## Calculated densities of states near the Fermi level of crystals of three elements

For 18 crystals of three elements, the densities of states near the Fermi level given in the table were obtained from PBEsol calculations performed with Elk 10.4.9. The crystal structures used in these calculations had previously been relaxed at the PBE level. The mean atomic mass is not a calculated result but follows directly from the chemical formula.

```
crystal,structure,mean atomic mass (u),DOS within 0.2 eV of the Fermi level (states/eV per atom)
TiMoN2,P6_3/mmc,43.0,0.60
LaFeO3,cubic perovskite,48.6,0.48
Ti4TeS3,P-6m2,51.9,0.62
ZrNb2N3,I4/mmm,53.2,0.41
CoRuSi2,P4mm,54.0,0.64
ZrRuN2,P-6m2,55.1,0.73
Ti2Al3Ru3,P-4m2,60.0,0.50
ZrRuSi2,P4/mmm,62.1,0.55
ZrVMn,Imma,65.7,0.83
ZrHfN2,P-6m2,74.4,0.27
Ni3Cu3Sn2,R-3m,75.5,0.44
TaMoN2,Pnnm,76.2,0.45
SrSi2Sn2,P-3m1,76.2,0.26
ZnSnSe2,P4/mmm,85.5,0.50
Ni3Ag3Sn2,Pmm2,92.1,0.62
Ni2AuSn,Heusler,108.3,0.56
TaReB,Fmmm,126.0,0.60
NbW2Mo2,Fmmm,130.5,0.49
```

The data do not reveal a clear dependence of the mean atomic mass on the density of states near the Fermi level. Among the crystals in the table, ZrVMn has the highest density of states near the Fermi level (0.83 states/eV per atom), whereas SrSi2Sn2 has the lowest (0.26 states/eV per atom).